**Films that contain titanium: work function and density of states near the Fermi level**

Table entries give the work function and density of states near the Fermi level for 8 films that contain titanium. These values come from PBE calculations carried out in VASP 6.6.1. Each crystal structure had first been relaxed using PBEsol.

| crystal | crystal structure | film | work function (eV) | DOS within 0.2 eV of the Fermi level (states/eV per atom) |
|---|---|---|---|---|
| TiN(110) | rock salt | 7.4 Å | 3.0 | 0.51 |
| TiNbSi2Ge2(100) | C2 | 4.3 Å | 4.3 | 0.51 |
| TiIrSi2(100) | – | 8 Å, Ir at the surface | 4.7 | 0.57 |
| TiTa2C3(10-10) | P-3m1 | 5.4 Å | 4.4 | 0.62 |
| Ti2ZnSi(110) | Pmmm | 4.5 Å | 4.5 | 1.16 |
| Ti2O(10-10) | CdI2 type | 10.2 Å | 3.6 | 1.21 |
| TiTa2(0001) | P-3m1 | 8.5 Å | 3.6 | 1.67 |
| Ti3In(0001) | P6_3/mmc | 7.1 Å | 4.2 | 2.22 |

In this table, the work function and the density of states near the Fermi level show no clear relation.